## Table of ionisation energy and electron affinity for films with (010) faces that contain tellurium

Here you find 12 films with (010) faces that contain tellurium with their ionisation energy and electron affinity, each calculated with HSE06 in VASP 6.6.1. All calculations use geometries relaxed beforehand with PBEsol.

```
crystal           crystal structure                     film  ionisation energy (eV)  electron affinity (eV)
Bi4Te3S3(010)                    Cm                    8.4 Å                   5.277                    3.81
Ge2SnTe2Se(010)                  Cm                    4.2 Å                   4.787                    3.71
Sc2GeTe3Se(010)                Imm2                    8.7 Å                   4.712                    3.84
Ge2Sb2Te5(010)                   Cm                    6.0 Å                   4.512                    3.82
ZrInAgTe3(010)               P2_1/m                    4.1 Å                   5.718                    4.08
Sn2Sb2Te4Se(010)                 Cm                   12.2 Å                   4.479                    3.97
CdHg2Te2Se(010)                   –  14 Å, Se at the surface                   5.637                    4.60
CdHg2Te2S(010)                    –   14 Å, S at the surface                   5.703                    4.88
InTe(010)                      C2/m                    8.9 Å                   5.293                    4.24
GeSnSb2Te5(010)                  Cm                    6.1 Å                   4.572                    3.70
Ge2TeS(010)                      Cm                   10.0 Å                   4.918                    4.03
Ge3TeSeS(010)                    Cm                    7.9 Å                   5.088                    3.90
```

The ionisation energy ranges from 4.479 eV for Sn2Sb2Te4Se(010) up to 5.718 eV for ZrInAgTe3(010). You can see a tendency for the ionisation energy to be higher where the electron affinity is larger. Sn2Sb2Te4Se(010) does not fit this tendency: its electron affinity is larger than that of Bi4Te3S3(010) (3.97 eV against 3.81 eV), yet its ionisation energy is lower, 4.479 eV against 5.277 eV. Averaged over the 3 crystals that contain antimony, the ionisation energy comes to 4.521 eV. The other crystals give a mean of 5.237 eV.